The following values of effective electron mass, minimum direct gap and volume per atom were calculated for 14 crystals that contain indium with LAK, using VASP 6.6.1.

| crystal | electron mass (mₑ) | minimum direct gap (eV) | volume per atom (Å³) |
|---|---|---|---|
| AlGaInAs3 (P3m1) | 0.069 | 0.79 | 25.8 |
| In3BN4 (R-3m) | 0.114 | 0.86 | 11.2 |
| GaIn3N4 (R-3m) | 0.107 | 0.94 | 12.1 |
| AlIn3N4 (Pm) | 0.124 | 0.95 | 14.6 |
| AlGaIn4N6 (P3) | 0.121 | 1.00 | 14.3 |
| GaIn2BN4 (Pm) | 0.163 | 1.16 | 12.2 |
| YGaIn4N6 (P3) | 0.155 | 1.23 | 15.7 |
| InBN2 (P3m1) | 0.195 | 1.33 | 10.9 |
| ScInN2 (P4/mmm) | 0.146 | 1.57 | 12.4 |
| ScInN2 (P3m1) | 0.232 | 1.97 | 15.5 |
| Al2Ga3InN6 (P31m) | 0.233 | 2.79 | 11.9 |
| AlInO3 (R3c) | 0.316 | 3.21 | 10.4 |
| La2ScInO6 (Fm-3m) | 0.740 | 3.35 | 14.2 |
| TaInO4 (P2/c) | 1.100 | 4.57 | 12.4 |

TaInO4 shows the largest effective electron mass, 1.100 mₑ, while AlGaInAs3 shows the smallest effective electron mass, 0.069 mₑ. The effective electron mass is mostly larger where the minimum direct gap is larger, though not in every case.

The tendency does not hold for ScInN2 (P4/mmm) and GaIn2BN4. Although ScInN2 (P4/mmm) has the larger minimum direct gap, 1.57 eV compared with 1.16 eV, its effective electron mass of 0.146 mₑ is smaller than the 0.163 mₑ of GaIn2BN4. Averaged over the 3 crystals that contain oxygen, the effective electron mass is 0.719 mₑ, against 0.151 mₑ for the rest.